Computed Young's modulus and volume per atom of crystals that contain gallium

The table lists the Young's modulus and volume per atom of 8 crystals that contain gallium, calculated with r2SCAN in VASP. Unlike the other columns, the mean atomic mass follows directly from the formula. These results say nothing about whether every crystal here can actually be made. Some are known only from calculations.

| crystal | structure | Young's modulus (GPa) | volume per atom (Å³) | mean atomic mass (u) |
|---|---|---|---|---|
| AlGaCo2 | Heusler | 276.01 | 11.344 | 53.64 |
| Al3GaSbAs2P | Pm | 108.52 | 23.734 | 56.66 |
| GaBiO3 | cubic perovskite | 273.67 | 11.511 | 65.34 |
| AlGaIn2As2P2 | Fmm2 | 99.81 | 24.158 | 67.27 |
| AlGaInAs3 | P3m1 | 97.47 | 24.648 | 72.72 |
| Ga2GeSe | I-42d | 89.61 | 23.769 | 72.76 |
| GaInCdSiAs4 | I-4 | 92.29 | 24.714 | 78.09 |
| AlGa2InSb4 | Cm | 76.45 | 30.533 | 96.04 |

- In most pairs of crystals, the one with the higher mean atomic mass has the lower Young's modulus.
- GaBiO3 breaks the pattern relative to Al3GaSbAs2P. Its mean atomic mass is higher (65.34 u against 56.66 u), and still its Young's modulus is higher (273.67 GPa against 108.52 GPa).
- Of the crystals, 4 contain indium. Their mean Young's modulus is 91.50 GPa, compared with 186.95 GPa for the rest.